### Calculated minimum direct gap and ionisation energy for films with (001) faces

The table lists the minimum direct gap and ionisation energy of 19 films with (001) faces, calculated with PBEsol in Quantum ESPRESSO.

| crystal | crystal structure | film | minimum direct gap (eV) | ionisation energy (eV) |
|---|---|---|---|---|
| Hf2N2O(001) | C2/c | 9.6 Å | 0.98 | 2.7 |
| RbH(001) | rock salt | 11.9 Å | 2.92 | 3.5 |
| Ge(001) | diamond | 21.3 Å, H-capped | 0.43 | 4.4 |
| KSbO2(001) | C2/c | 11.5 Å | 1.83 | 4.5 |
| NaAgCl2(001) | – | 11 Å, Na at the surface | 3.10 | 4.6 |
| Si(001) | diamond | 12.2 Å, H-capped | 0.98 | 4.9 |
| Sn(001) | diamond | 8.2 Å, H-capped | 0.93 | 5.0 |
| ZrO2(001) | – | 8 Å, Zr at the surface | 3.07 | 5.2 |
| PdPtSe4(001) | P2_1/c | 5.9 Å | 1.09 | 5.2 |
| AgCl(001) | rock salt | 16.3 Å | 2.18 | 5.4 |
| MgS(001) | – | 10 Å, Mg at the surface | 3.28 | 5.6 |
| TiGeO4(001) | P-42_1m | 17.6 Å | 1.50 | 5.7 |
| Te3Se2O10(001) | – | 9 Å, Se at the surface | 2.51 | 6.1 |
| KCl(001) | rock salt | 12.4 Å | 5.03 | 6.2 |
| LiAlO2(001) | P4_12_12 | 6.3 Å | 3.85 | 6.4 |
| ScGaO3(001) | Pnma | 7.5 Å | 2.91 | 6.6 |
| HfTiO4(001) | C2/m | 21.7 Å | 3.18 | 6.8 |
| BeO(001) | P4_2/mnm | 9.4 Å | 5.47 | 7.0 |
| HfO2(001) | – | 8 Å, O at the surface | 4.26 | 7.3 |

The ionisation energy ranges from 2.7 eV for Hf2N2O(001) to 7.3 eV for HfO2(001). Where the ionisation energy is higher, the minimum direct gap is mostly larger as well. Compare TiGeO4(001) and NaAgCl2(001): the ionisation energy is 5.7 eV against 4.6 eV, the minimum direct gap 1.50 eV against 3.10 eV, so TiGeO4(001) combines a higher ionisation energy with a minimum direct gap that is smaller. For Te3Se2O10(001) and KCl(001), the ionisation energy is close (6.1 eV, 6.2 eV), while the minimum direct gap is not (2.51 eV, 5.03 eV).